# Calculated formation energy and Young's modulus of crystals of space group R3m

The following table holds calculated formation energy and Young's modulus for 9 crystals of space group R3m. The calculations used PBE and were run in VASP 6.6.1.

```
crystal	formation energy (eV/atom)	Young's modulus (GPa)
Rb2PtBr3Cl3	-1.192	13.80
CdHgS2	-0.377	45.08
Al2In3SbAs4	-0.246	47.84
Sb5As3	0.013	56.68
BaSrSO	-2.256	58.09
Al3InSb3As	-0.193	70.23
GaIn3SbP3	-0.182	73.56
Zn2SeS	-0.743	77.10
Al4GaAs4P	-0.481	103.54
```

The Young's modulus ranges from 13.80 GPa for Rb2PtBr3Cl3 to 103.54 GPa for Al4GaAs4P. Between formation energy and Young's modulus, the values in the table reveal no clear connection. Calculations of this kind do not show whether all of these crystals can be made, and some of them exist only on paper.